## Crystals that contain hydrogen: net spin moment per atom and band gap

Calculated values of net spin moment per atom and band gap are given for 8 crystals that contain hydrogen. The calculations used HSE06 in VASP. Each structure had first been relaxed with PBE. The mean atomic mass is fixed by the formula and does not depend on the calculations.

| crystal | structure | net moment per atom (μB) | mean atomic mass (u) | band gap (eV) |
|---|---|---|---|---|
| NdHS | P4/nmm | 1.000 | 59 | 0.5 |
| K2OsH5Br | I4mm | 0.222 | 39 | 1.7 |
| NiPdH4S2O10 | P-1 | 0.111 | 22 | 3.2 |
| NiH4BrClO2 | Cm | 0.222 | 23 | 3.7 |
| CoH4BrClO2 | Cm | 0.333 | 23 | 4.1 |
| KVH3 | cubic perovskite | 0.000 | 19 | 4.2 |
| MnH4Br2O2 | C2/m | 0.556 | 28 | 4.5 |
| PrH3O3 | P6_3/m | 0.286 | 27 | 4.6 |

On the whole, the net spin moment per atom rises with the mean atomic mass. K2OsH5Br and CoH4BrClO2 run against this: K2OsH5Br has the higher mean atomic mass (39 u against 23 u), yet its net spin moment per atom is smaller, 0.222 μB against 0.333 μB. Values of net spin moment per atom range from 0.000 μB for KVH3 to 1.000 μB for NdHS.